Below are 13 sheets that contain bromine with their electron affinity, band gap and ionisation energy. All values were calculated with LDA in GPAW 26.7.0. The crystal structures themselves come from an earlier relaxation with PBE+D3(BJ).

| crystal | form | electron affinity (eV) | band gap (eV) | ionisation energy (eV) |
|---|---|---|---|---|
| AgSbBr4 | 3 layers | 5.00 | 1.245 | 6.24 |
| LiInI2Br2 | 2 layers | 5.18 | 1.451 | 6.63 |
| Nb3Br8 | 2 layers | 4.53 | 0.235 | 4.76 |
| MgZnBr4 | 2 layers | 3.99 | 3.404 | 7.40 |
| PtPBr | 3 layers | 4.91 | 0.446 | 5.35 |
| BiBr3 | single layer | 4.23 | 2.843 | 7.08 |
| GaAgBr4 | 2 layers | 5.15 | 1.075 | 6.22 |
| NiBr2 | single layer | 5.55 | 0.428 | 5.98 |
| NbInP2Br2 | single layer | 5.68 | 0.361 | 6.04 |
| InBr3 | single layer | 4.32 | 2.782 | 7.10 |
| AuBr | 5 layers | 4.13 | 1.390 | 5.52 |
| YBr3 | 3 layers | 3.95 | 3.495 | 7.44 |
| NbIBrO | 2 layers | 4.76 | 0.654 | 5.42 |

The electron affinity ranges from 3.95 eV for YBr3 up to 5.68 eV for NbInP2Br2. The table suggests that the band gap tends to be smaller in crystals whose electron affinity is larger, at least as a rule. There are exceptions, such as LiInI2Br2 compared with Nb3Br8. The electron affinity is larger for LiInI2Br2, at 5.18 eV rather than 4.53 eV, and yet the band gap is larger, at 1.451 eV rather than 0.235 eV.